**Calculated volume per atom and density of crystals that contain fluorine**

Using UPET 0.3.1 at the PET-OMat-S level, we obtain the volume per atom and density of 11 crystals that contain fluorine, listed in the table. Unlike the other columns, the mean atomic mass results from the formula alone.

```
crystal           structure  mean atomic mass (u)  volume per atom (Å³)  density (g/cm³)
CsCdIF2                Pmmm                    82                27.889             4.88
Cu2NF                 P-4m2                    40                11.910             5.58
CsSnF3     cubic perovskite                    62                22.154             4.63
YSeF                   R-3m                    62                22.305             4.64
NaCrF3                 Cmcm                    26                12.830             3.42
CaZnF4               I4_1/a                    30                13.391             3.75
K2MgCrF6             I4/mmm                    27                14.408             3.09
KBe2BO3F2               R32                    17                12.471             2.28
Mg2SnF6               P-62m                    31                14.194             3.66
CaCd3F8               Pm-3m                    44                13.854             5.29
SmCoSbF              P4/nmm                    88                17.812             8.16
```

Among the crystals, SmCoSbF reaches the highest density with 8.16 g/cm³, while KBe2BO3F2 shows the lowest density with 2.28 g/cm³. In most cases a higher density comes with a higher mean atomic mass. A comparison of Cu2NF and CsSnF3 runs against this tendency. Cu2NF has the higher density of the two (5.58 g/cm³ against 4.63 g/cm³), while its mean atomic mass (40 u) is lower than that of CsSnF3 (62 u). The lower density of CsSnF3 compared with Cu2NF comes from the room its atoms take up. Its volume per atom is 22.154 Å³, that of Cu2NF is 11.910 Å³, and this difference more than offsets the heavier atoms of CsSnF3.